I calculated the formation energy, bulk modulus and band gap of 12 crystals of 5 elements with LDA in CP2K and list the results in the table below. Some of these crystals exist only on paper, and calculations like mine do not show whether all of them can be made.

| crystal | structure | formation energy (eV/atom) | bulk modulus (GPa) | band gap (eV) |
|---|---|---|---|---|
| CsRbAgSbCl6 | F-43m | -1.4609 | 37.6 | 0.9 |
| Mg2Cd2Te2SeS | Pmm2 | -0.7404 | 47.1 | 1.0 |
| GaCd2AgSe2S2 | Fmm2 | -0.5472 | 65.0 | 0.5 |
| SnPb3TeSe2S | Pmmm | -0.4541 | 57.5 | 0.0 |
| Sn2Pb2TeSe2S | Pmmm | -0.4149 | 57.7 | 0.0 |
| Sn3PbTeSe2S | Pmmm | -0.3916 | 58.2 | 0.0 |
| InBi2SbTe4S2 | Pm | -0.2922 | 37.1 | 0.3 |
| AlGaIn4As2P4 | C222 | -0.2892 | 72.1 | 0.6 |
| CuAgHgSnSe4 | I-4 | -0.2192 | 63.3 | 0.0 |
| AlGaIn2Sb3As | Amm2 | -0.1579 | 53.4 | 0.0 |
| AlGa2InBi2As2 | Pm | -0.1155 | 54.6 | 0.0 |
| AlGaIn2Bi2As2 | Pmm2 | -0.0938 | 52.2 | 0.0 |

I find no clear relation between the bulk modulus and the band gap in this set. Although the bulk modulus of CsRbAgSbCl6 (37.6 GPa) is close to that of InBi2SbTe4S2 (37.1 GPa), their band gaps differ markedly, at 0.9 eV and 0.3 eV.